For 11 crystals of four elements, the table gives the elastic constant C12 and volume per atom. These values come from calculations with PBEsol, carried out in GPAW 26.7.0.

```
crystal	structure	C12 (GPa)	volume per atom (Å³)
Rb2SnPbI6	P4/mmm	21.2	47.4
KLiCdTe2	I-4m2	6.8	30.0
Cs2NaInCl6	Fm-3m	11.3	28.8
Cd4TeSe2S	P-42m	45.7	28.5
AlIn2AsP2	I-4m2	33.1	24.4
ZnAg2SiS4	I-4	66.7	20.2
Cs2CuSbF6	P4/mmm	40.3	19.3
KCu6AgO4	R-3m	83.7	15.2
TiAlCuPt	F-43m	170.9	14.2
Mg4TiSnO8	F-43m	118.4	10.9
LaYAl2O6	P4/mmm	132.9	10.4
```

On the whole, crystals with a larger volume per atom have a lower elastic constant C12, though there are exceptions. The tendency does not always hold. For Rb2SnPbI6 the volume per atom is 47.4 Å³, for KLiCdTe2 it is 30.0 Å³. The elastic constant C12 of Rb2SnPbI6 is 21.2 GPa, which is higher than the 6.8 GPa of KLiCdTe2.